A survey of minimum optical phonon frequency, elastic constant C12, density and volume per atom in crystals that contain indium

For 17 crystals that contain indium, we collect here the minimum optical phonon frequency, elastic constant C12, density and volume per atom as calculated with PET-MAD-S 1.6 using UPET 0.3.1.

\begin{tabular}{lrrrrr}
\hline
crystal & structure & min. optical phonon at Γ (cm⁻¹) & C12 (GPa) & density (g/cm³) & volume per atom (Å³) \\
\hline
InCuSe2 & P-4m2 & 53.57 & 30.88 & 5.7 & 24.575 \\
ScAl4InN6 & P3m1 & 68.90 & 116.00 & 4.1 & 11.887 \\
Zn6InBi & R-3m & -41.77 & 52.84 & 7.7 & 19.222 \\
La2InAgSb4 & P-4m2 & 21.74 & 40.85 & 7.3 & 28.110 \\
Al3In3Sb5P & P3m1 & 25.81 & 32.97 & 4.8 & 30.531 \\
AlIn2As2P & I-4m2 & 63.44 & 29.08 & 4.7 & 25.578 \\
YSc2In3N6 & P3m1 & 70.05 & 104.60 & 6.8 & 12.436 \\
In3Au7Sn2Bi3 & P3m1 & 12.98 & 69.09 & 11.7 & 24.514 \\
InB3P4 & P-43m & 142.79 & 90.71 & 3.8 & 14.890 \\
LiInC12 & P6/mmm & -30.98 & 134.21 & 2.8 & 11.318 \\
Al2In2BAs5 & R3m & 39.01 & 45.46 & 4.8 & 23.163 \\
ZnInAg6 & P4/mmm & 72.89 & 70.43 & 9.8 & 17.528 \\
GaIn5SbP5 & P3m1 & 28.58 & 44.87 & 4.9 & 26.143 \\
Al2In2BN5 & R3m & 30.79 & 1859.35 & 5.3 & 11.519 \\
InPtSn & half-Heusler & 129.32 & 67.28 & 10.8 & 22.061 \\
InPt6P & P4/mmm & -211.57 & 188.38 & 17.7 & 15.423 \\
Ga4InAs4N & R3m & 40.99 & 42.21 & 5.5 & 21.218 \\
\hline
\end{tabular}

The minimum optical phonon frequency spans from -211.57 cm⁻¹ for InPt6P up to 142.79 cm⁻¹ for InB3P4. No obvious connection between the minimum optical phonon frequency and the density emerges from these values.

Readers scanning the phonon table should treat any negative frequency as an imaginary one. Its presence shows that the structure cannot stay stable in this form.